I calculated the density and lattice parameter a for 14 crystals of space group Pm-3n with PET-MAD-S 1.6, using UPET, and list the results below.

```
crystal   density (g/cm³)  a (Å)
W                  18.877   5.06
Ta3Sn              14.904   5.28
IrMo3              13.036   4.96
PtMo3              12.931   4.99
Nb3Pb              10.476   5.36
Mo                 10.063   5.02
Zr3Au               9.317   5.52
Nb3Sn               8.786   5.32
Nb3Ge               8.474   5.16
LaPd3Se4            7.303   7.06
Zr3Sn               7.263   5.64
MgNb3               6.777   5.30
Ti3Sb               6.267   5.20
V                   6.241   4.77
```

The lattice parameter a ranges from 4.77 Å for V to 7.06 Å for LaPd3Se4. I see no clear relation between density and lattice parameter a in this table.